# Calculated minimum direct gap, density and volume per atom of crystals of space group P-3m1

I ran LAK calculations in VASP for 12 crystals of space group P-3m1, and the table below gives the minimum direct gap, density and volume per atom that came out of them. Unlike the other columns, the mean atomic mass was not calculated but simply taken from the formula.

```
crystal   mean atomic mass (u)  minimum direct gap (eV)  density (g/cm³)  volume per atom (Å³)
MgAl2C2                   20.5                    3.678              3.0                  11.3
CaAl2C2                   23.6                    2.430              3.0                  13.0
Ca3SeO2                   38.5                    2.353              3.6                  17.7
Sc2O3                     27.6                    4.526              4.0                  11.4
Sc2AlN3                   26.5                    2.512              4.2                  10.6
BaMg2Sb2                  85.9                    1.984              4.2                  33.6
Sr3SeO2                   62.3                    2.643              4.8                  21.7
CaCd2As2                  82.9                    0.991              5.4                  25.4
Ba3SeO2                   87.2                    2.291              5.5                  26.5
La2SO2                    68.4                    3.747              5.6                  20.4
SnPb2S3                  104.9                    0.829              6.3                  27.5
AlAuS2                    72.0                    1.535              6.5                  18.5
```

- The volume per atom follows the mean atomic mass fairly well, in the sense that crystals whose mean atomic mass is higher mostly have a larger volume per atom too.
- An example that does not follow the pattern is AlAuS2, whose mean atomic mass of 72.0 u exceeds the 62.3 u of Sr3SeO2, while the volume per atom of AlAuS2 (18.5 Å³) is smaller than that of Sr3SeO2 (21.7 Å³).
- No crystal in the table has a volume per atom above that of BaMg2Sb2, which is 33.6 Å³, or below that of Sc2AlN3, which is 10.6 Å³.
- If you separate out the 4 crystals that contain aluminium, their mean volume per atom is 13.3 Å³, against 23.0 Å³ for the remaining ones.
- With each step down the group for the one element that changes, the volume per atom increases, as the series Ca3SeO2 17.7 Å³, Sr3SeO2 21.7 Å³, Ba3SeO2 26.5 Å³ shows.